For 19 crystals of the CsCl type, the lattice parameter a and Fermi velocity below were calculated with r2SCAN using GPAW 26.7.0.

```json
[
  {"crystal": "NbRu", "a (Å)": 3.16, "mean Fermi velocity (×10⁵ m/s)": 3.230},
  {"crystal": "BaZn", "a (Å)": 4.10, "mean Fermi velocity (×10⁵ m/s)": 6.405},
  {"crystal": "TiW", "a (Å)": 3.17, "mean Fermi velocity (×10⁵ m/s)": 4.591},
  {"crystal": "TaAl", "a (Å)": 3.21, "mean Fermi velocity (×10⁵ m/s)": 4.653},
  {"crystal": "LiAg", "a (Å)": 3.15, "mean Fermi velocity (×10⁵ m/s)": 10.762},
  {"crystal": "HfRh", "a (Å)": 3.26, "mean Fermi velocity (×10⁵ m/s)": 5.800},
  {"crystal": "MgZn", "a (Å)": 3.26, "mean Fermi velocity (×10⁵ m/s)": 13.206},
  {"crystal": "YMg", "a (Å)": 3.81, "mean Fermi velocity (×10⁵ m/s)": 3.439},
  {"crystal": "AlCu", "a (Å)": 2.96, "mean Fermi velocity (×10⁵ m/s)": 9.111},
  {"crystal": "HfW", "a (Å)": 3.33, "mean Fermi velocity (×10⁵ m/s)": 5.118},
  {"crystal": "AgPt", "a (Å)": 3.20, "mean Fermi velocity (×10⁵ m/s)": 3.266},
  {"crystal": "YCu", "a (Å)": 3.46, "mean Fermi velocity (×10⁵ m/s)": 6.268},
  {"crystal": "HfPb", "a (Å)": 3.59, "mean Fermi velocity (×10⁵ m/s)": 3.361},
  {"crystal": "NiAu", "a (Å)": 3.04, "mean Fermi velocity (×10⁵ m/s)": 2.496},
  {"crystal": "ZnAl", "a (Å)": 3.14, "mean Fermi velocity (×10⁵ m/s)": 17.338},
  {"crystal": "BiSb", "a (Å)": 3.88, "mean Fermi velocity (×10⁵ m/s)": 13.136},
  {"crystal": "YAl", "a (Å)": 3.60, "mean Fermi velocity (×10⁵ m/s)": 6.033},
  {"crystal": "TiOs", "a (Å)": 3.08, "mean Fermi velocity (×10⁵ m/s)": 7.590},
  {"crystal": "NiSn", "a (Å)": 3.16, "mean Fermi velocity (×10⁵ m/s)": 6.174}
]
```

- The lattice parameter a is largest for BaZn and smallest for AlCu, at 4.10 Å and 2.96 Å.
- In this table, the lattice parameter a does not follow the Fermi velocity in any clear way.
- Mean lattice parameter a: 3.62 Å for the 3 crystals that contain yttrium, 3.29 Å for the rest.